## Results for crystals with the rock-salt structure: effective electron mass and minimum direct gap

Calculations with GLLB-SC in GPAW 26.7.0 give the effective electron mass and minimum direct gap of 8 crystals with the rock-salt structure. The table collects the results. A prior relaxation with r2SCAN provided the crystal structures.

```
crystal  electron mass (mₑ)  minimum direct gap (eV)
SrO                     0.6                    6.998
RbBr                    0.4                    8.428
PbTe                    0.2                    1.513
NaCl                    0.5                    9.538
MgSe                    0.3                    4.621
CaSe                    0.4                    5.007
NaI                     0.3                    6.708
MgS                     0.4                    6.289
```

Of all entries, SrO has the largest effective electron mass (0.6 mₑ). At the other end stands PbTe, with 0.2 mₑ. A trend is visible. Crystals with a larger minimum direct gap mostly show a larger effective electron mass. NaI is an exception. Its minimum direct gap is larger than that of CaSe (6.708 eV against 5.007 eV). Yet its effective electron mass, 0.3 mₑ, is smaller than that of CaSe, 0.4 mₑ.